Computed minimum direct gap, electron affinity and ionisation energy for films that contain hydrogen

For 10 films that contain hydrogen, the minimum direct gap, electron affinity and ionisation energy given below were calculated at the PBE level using Quantum ESPRESSO 7.5. The crystal structures had been relaxed beforehand with PBEsol.

| crystal | crystal structure | film | minimum direct gap (eV) | electron affinity (eV) | ionisation energy (eV) |
|---|---|---|---|---|---|
| Si3GeH(010) | – | 13 Å, H-capped, H at the surface | 0.690 | 3.8 | 4.45 |
| Sr2MgH6(10-10) | – | 9 Å, H at the surface | 1.573 | 1.3 | 2.83 |
| Ba2PtH6(110) | Cmce | 5.4 Å | 2.061 | 1.6 | 3.68 |
| Cs2HF(11-20) | R-3m | 8.6 Å | 2.369 | 0.8 | 3.06 |
| Ca2OsH6(111) | Fm-3m | 8.3 Å | 2.647 | 1.2 | 3.78 |
| BaH2(001) | Pnma | 7.8 Å | 2.687 | 1.0 | 3.71 |
| LaAlH6(11-20) | R-3m | 16.1 Å | 2.749 | 3.1 | 5.38 |
| Na4H2ClF(11-20) | – | 7 Å, F at the surface | 2.880 | 1.1 | 4.01 |
| Na2HCl(11-20) | – | 7 Å, Cl at the surface | 3.356 | 1.5 | 4.83 |
| Sr4H7Br(001) | – | 14 Å, Br at the surface | 3.497 | 2.6 | 5.91 |

Crystals with a larger minimum direct gap tend to have a higher ionisation energy as well. Cs2HF(11-20) and Si3GeH(010) run against this tendency. The minimum direct gap of Cs2HF(11-20) is larger (2.369 eV against 0.690 eV), yet its ionisation energy is lower (3.06 eV against 4.45 eV). The minimum direct gap ranges from 0.690 eV for Si3GeH(010) to 3.497 eV for Sr4H7Br(001).